The values in the table are not measured but calculated: mean nearest-neighbour distance and Poisson's ratio for 15 crystals of space group P3m1, obtained with GFN1-xTB in tblite 0.8.0. The mean atomic mass is not a result of the calculations. It follows directly from the chemical formula.

```
crystal,mean nearest-neighbour distance (Å),mean atomic mass (u),Poisson's ratio
HfSi3C4,1.9550,38.8,0.390
GaAlP2,2.4109,39.7,0.267
Al3As2P,2.3939,43.6,0.303
AlGa2AsP2,2.4245,50.5,0.269
Si4GeSn,2.4445,50.6,0.309
Al2InAsP2,2.4354,50.9,0.332
Ga3As2P,2.4670,65.0,0.278
Si3Ge3PbC,2.2848,65.2,0.305
Ga2InAsP2,2.4506,65.2,0.294
AlIn5P6,2.5324,65.6,0.329
NbW2MoS8,2.4286,67.8,0.333
TaW2MoS8,2.4324,75.1,0.302
WMoSeS3,2.4526,75.8,0.273
In3As2P,2.6023,87.5,0.369
WMoSe3S,2.5119,91.5,0.249
```

Looking down the Poisson's ratio column, the largest value belongs to HfSi3C4 (0.390) and the smallest to WMoSe3S (0.249). Comparing the Poisson's ratio and the mean nearest-neighbour distance column, we find no clear trend between them. Consider Al3As2P 0.303, Ga3As2P 0.278, In3As2P 0.369. A single element moves down its group, yet the Poisson's ratio shows no steady trend.